Elastic constant C33, elastic constant C44 and band gap of crystals of space group P-42_1m from calculation

For this numerical experiment the elastic constant C33, elastic constant C44 and band gap of 6 crystals of space group P-42_1m were calculated with PBEsol, using the unnamed code, and the results are collected in the following table.

| crystal | C33 (GPa) | C44 (GPa) | band gap (eV) |
|---|---|---|---|
| TiVO4 | 458.0 | 119.2 | 0.000 |
| HfSnO4 | 407.4 | 96.3 | 2.566 |
| ScAgS2 | 109.2 | 43.4 | 0.710 |
| GeSnO4 | 466.1 | 105.1 | 0.980 |
| SnSiO4 | 550.9 | 125.1 | 2.022 |
| YAgS2 | 95.2 | 32.4 | 1.222 |

Across this table, the band gap and the elastic constant C33 show no clear relation to each other. If only the 3 crystals that contain tin are considered, the average band gap is 1.856 eV, whereas the other crystals give an average of 0.644 eV. Of all the crystals listed, HfSnO4 shows the largest band gap (2.566 eV) and TiVO4 the smallest (0.000 eV).

Measured band gaps are usually larger than those calculated with PBEsol.